Results for films with (11-20) faces that contain carbon: mean nearest-neighbour distance and surface energy

This table holds calculated mean nearest-neighbour distance and surface energy for 12 films with (11-20) faces that contain carbon. The method was PBEsol, run in GPAW.

```
crystal,crystal structure,film,mean nearest-neighbour distance (Å),surface energy (J/m²)
Cs2GeCS(11-20),P-6m2,5.3 Å,2.723,-0.4
MgPbSeC(11-20),R3m,3.9 Å,2.222,0.5
Si2Ge5C(11-20),P3m1,3.8 Å,2.190,0.5
Si3Ge2C(11-20),P3m1,3.6 Å,2.083,0.6
SiGePbC(11-20),P3m1,7.6 Å,2.070,0.8
Si7C(11-20),P3m1,3.6 Å,2.105,0.8
LiMoC2(11-20),R-3m,9.2 Å,2.003,1.3
Si2PbC3(11-20),P3m1,4.9 Å,1.851,1.7
NbGaC2(11-20),P-3m1,5.3 Å,2.008,1.9
TaSiC2(11-20),P6_3mc,6.4 Å,1.889,2.1
Ti2CO(11-20),R-3m,6.0 Å,2.029,2.9
TiWC(11-20),P3m1,7.5 Å,2.053,3.6
```

Crystals with a higher surface energy mostly have a smaller mean nearest-neighbour distance. TiWC(11-20) and Si2PbC3(11-20) break the tendency. With 3.6 J/m², the surface energy of TiWC(11-20) is higher than the 1.7 J/m² of Si2PbC3(11-20). Its mean nearest-neighbour distance, 2.053 Å, is larger than the 1.851 Å of Si2PbC3(11-20). The surface energy ranges from -0.4 J/m² for Cs2GeCS(11-20) to 3.6 J/m² for TiWC(11-20). Of the crystals listed, 4 contain germanium. Their surface energy averages 0.4 J/m², against 1.9 J/m² for the others.